This table covers 7 crystals of three elements. The columns give volume per atom, maximum zone-centre phonon frequency without LO shift, band gap and density, calculated with SCAN using GPAW 26.7.0.

```
crystal,structure,volume per atom (Å³),"max. phonon at Γ, no LO shift (cm⁻¹)",band gap (eV),density (g/cm³)
HfNiSi,half-Heusler,15.66,311.35,0.91,9.4
Ga2AsP,P-4m2,21.63,364.07,1.43,4.7
Al2AsP,P-4m2,21.62,419.59,1.56,3.1
GaAlP2,P3m1,20.50,438.72,1.82,3.2
CsNaSe,half-Heusler,40.29,113.30,1.93,3.2
KNaSe,half-Heusler,31.86,154.82,2.55,2.5
CsTlI2,P-3m1,50.12,69.23,3.13,4.9
```

GaAlP2 has the highest maximum zone-centre phonon frequency without LO shift in the table, at 438.72 cm⁻¹. CsTlI2 has the lowest, at 69.23 cm⁻¹. The maximum zone-centre phonon frequency without LO shift and the volume per atom tend to move in opposite directions. One exception involves Al2AsP and HfNiSi. Of the two, Al2AsP has the higher maximum zone-centre phonon frequency without LO shift, 419.59 cm⁻¹ to 311.35 cm⁻¹. Its volume per atom, at 21.62 Å³, is larger than the 15.66 Å³ of HfNiSi. The mean maximum zone-centre phonon frequency without LO shift is 407.46 cm⁻¹ among the 3 crystals that contain phosphorus. It is 162.18 cm⁻¹ among the others.